### Calculated values of elastic constant C11, bulk modulus and Young's modulus for crystals of two elements

Calculations with r2SCAN in the unnamed code gave the elastic constant C11, bulk modulus and Young's modulus of 10 crystals of two elements, which are listed in the table.

| crystal | structure | C11 (GPa) | bulk modulus (GPa) | Young's modulus (GPa) |
|---|---|---|---|---|
| LuAl3 | Cu3Au type | 184.6 | 88 | 175.5 |
| TiAs | rock salt | 291.9 | 125 | 183.1 |
| SrSi2 | R-3m | 124.1 | 61 | 109.5 |
| NbMo3 | P4/mmm | 382.4 | 248 | 282.4 |
| SiC7 | P3m1 | 832.9 | 348 | 796.2 |
| Al3Rh | Cu3Au type | 225.7 | 153 | 161.8 |
| SnC7 | P-43m | 526.5 | 277 | 488.5 |
| HfAl2 | P6/mmm | 197.7 | 119 | 178.1 |
| ScSe | rock salt | 210.8 | 88 | 115.0 |
| LiAg7 | Fm-3m | 114.7 | 91 | 89.2 |

Across the table, the Young's modulus ranged from 89.2 GPa for LiAg7 to 796.2 GPa for SiC7. Crystals with a higher Young's modulus mostly had a higher elastic constant C11 as well. LuAl3 and ScSe went against this tendency. LuAl3 had the higher Young's modulus (175.5 GPa against 115.0 GPa), yet its elastic constant C11 (184.6 GPa) was lower than that of ScSe (210.8 GPa). HfAl2 and Al3Rh did not follow the tendency either. Although HfAl2 had the higher Young's modulus, 178.1 GPa to 161.8 GPa, its elastic constant C11 of 197.7 GPa was lower than the 225.7 GPa found for Al3Rh.